## Calculated electron affinity and mean nearest-neighbour distance of films with (100) faces

This entry gives the calculated electron affinity and mean nearest-neighbour distance for 15 films with (100) faces, obtained with PBEsol in Quantum ESPRESSO.

| crystal | crystal structure | film | electron affinity (eV) | mean nearest-neighbour distance (Å) |
|---|---|---|---|---|
| Li2CN2(100) | I4/mmm | 5.5 Å | 1.5 | 1.537 |
| NaMgF3(100) | Pnma | 8.2 Å | 2.2 | 2.007 |
| CsBaI3(100) | Pnma | 9.1 Å | 2.3 | 3.447 |
| LaGaO3(100) | Pnma | 5.5 Å | 2.6 | 2.001 |
| ZrO2(100) | C2/m | 6.3 Å | 3.2 | 1.996 |
| BaCa2As2(100) | Cmc2_1 | 6.9 Å | 3.2 | 2.935 |
| YCrO3(100) | Pnma | 11.0 Å | 3.5 | 1.985 |
| SrZnNF(100) | P4/nmm | 7.3 Å | 3.6 | 2.154 |
| YTeF(100) | P4/nmm | 12.2 Å | 3.7 | 2.521 |
| AlIn2Sb3(100) | I-4m2 | 4.5 Å | 3.8 | 2.709 |
| Sc2InN3(100) | C2/m | 14.4 Å | 3.8 | 2.194 |
| ZrTiO4(100) | I-4m2 | 5.8 Å | 4.0 | 1.890 |
| Sc2GeTe2Se2(100) | Imm2 | 11.2 Å | 4.2 | 2.622 |
| NaNiO2(100) | C2/m | 5.0 Å | 6.2 | 1.925 |
| NbCoO4(100) | C2/m | 11.5 Å | 6.8 | 1.868 |

No clear pattern connects the electron affinities in this table with the mean nearest-neighbour distances. The mean electron affinity is 4.4 eV for the 6 crystals that contain oxygen and 3.1 eV for all other entries. The electron affinity ranges from 1.5 eV for Li2CN2(100) to 6.8 eV for NbCoO4(100).